We calculated the density and mean nearest-neighbour distance of 9 crystals of space group P3m1 that contain nitrogen with r2SCAN as implemented in VASP 6.6.1, and the values are collected in the table. The mean atomic mass in the table was obtained from the chemical formula and was not a result of the calculations.

```
crystal	mean atomic mass (u)	density (g/cm³)	mean nearest-neighbour distance (Å)
TaNb3V2N6	53.8	8.8	2.169
Ga6AsP2N3	49.8	5.2	2.088
ZrCr2MoN4	43.4	7.1	2.138
ZrHfMoN3	67.9	10.0	2.208
ScAl2InN4	33.7	4.4	1.946
ZrVN2	42.5	6.8	2.159
Ga5BP2N4	39.8	5.1	1.927
Ga5BAs2N4	47.1	5.8	1.943
Ga5BSb2N4	54.9	5.9	1.968
```

A tendency was seen for the density to be higher in crystals with a larger mean nearest-neighbour distance. An exception was Ga6AsP2N3, whose mean nearest-neighbour distance of 2.088 Å exceeded the 1.943 Å of Ga5BAs2N4, while its density of 5.2 g/cm³ was lower than the 5.8 g/cm³ of Ga5BAs2N4. Among these crystals, the mean nearest-neighbour distance reached its maximum of 2.208 Å for ZrHfMoN3 and its minimum of 1.927 Å for Ga5BP2N4.

These results do not indicate whether every crystal can be made. Some of the structures exist only as theoretical proposals.